This table reports calculated elastic constant C11 and formation energy for 9 crystals of space group P3m1 that contain carbon. The calculations used PET-OMAD-S in UPET 0.3.1.

```
crystal	C11 (GPa)	formation energy (eV/atom)
Hf5TaCN5	445	-1.6728
WMoC	420	-0.0803
NbWC	407	-0.3255
Ta2WSi3C6	354	0.1209
ZrNb3Al2C2	266	-0.6130
NbGaC2	243	0.4120
Ga2CS	210	-0.0632
Ge9Sn4C3	118	0.4587
GeSn2Pb4C	46	0.6239
```

For the majority of entries, a higher elastic constant C11 is accompanied by a lower formation energy. Comparing WMoC with ZrNb3Al2C2 gives a counterexample. The elastic constant C11 of WMoC (420 GPa) exceeds that of ZrNb3Al2C2 (266 GPa), while the formation energy of WMoC (-0.0803 eV/atom) is higher than that of ZrNb3Al2C2 (-0.6130 eV/atom). With 0.6239 eV/atom, GeSn2Pb4C shows the highest formation energy of the crystals listed, whereas Hf5TaCN5 shows the lowest formation energy, -1.6728 eV/atom.